**Calculated minimum direct gaps for crystals of space group F-43m**

The workflow computed minimum direct gaps for 12 crystals of space group F-43m. It used PBE0@PBE as the method and GPAW 26.7.0 as the program. The results are collected in the following table. The structures used here come from a prior relaxation with PBE. The chemical formula alone gives the mean atomic mass. It is listed for reference, not as a calculated result.

| crystal | mean atomic mass (u) | minimum direct gap (eV) |
|---|---|---|
| SiGeO4 | 27 | 6.8 |
| RbClO4 | 31 | 7.8 |
| KAgSiF6 | 32 | 6.3 |
| KAgGeF6 | 37 | 5.1 |
| BaCaYPO6 | 39 | 7.1 |
| KLaMgMoO6 | 39 | 4.6 |
| BaCaYAsO6 | 44 | 5.9 |
| BaCaYNbO6 | 46 | 5.5 |
| CsKSnCl6 | 56 | 4.6 |
| BaCaYBiO6 | 57 | 4.4 |
| KSrHfBiO6 | 61 | 3.7 |
| LaTlCdMoO6 | 65 | 5.1 |

- Crystals with a larger minimum direct gap mostly have a lower mean atomic mass.
- BaCaYAsO6 and KAgGeF6 are an example of an exception. Although the minimum direct gap of BaCaYAsO6 is larger, at 5.9 eV against 5.1 eV, its mean atomic mass is higher, at 44 u against 37 u.
- The comparison of BaCaYNbO6 with KLaMgMoO6 gives another exception. BaCaYNbO6 reaches the larger minimum direct gap of the two, with 5.5 eV for BaCaYNbO6 and 4.6 eV for KLaMgMoO6. For mean atomic mass, the value of BaCaYNbO6 is higher, with 46 u for BaCaYNbO6 and 39 u for KLaMgMoO6.
- Consider the 5 crystals that contain potassium. Their minimum direct gap averages 4.9 eV. The remaining crystals average 6.1 eV.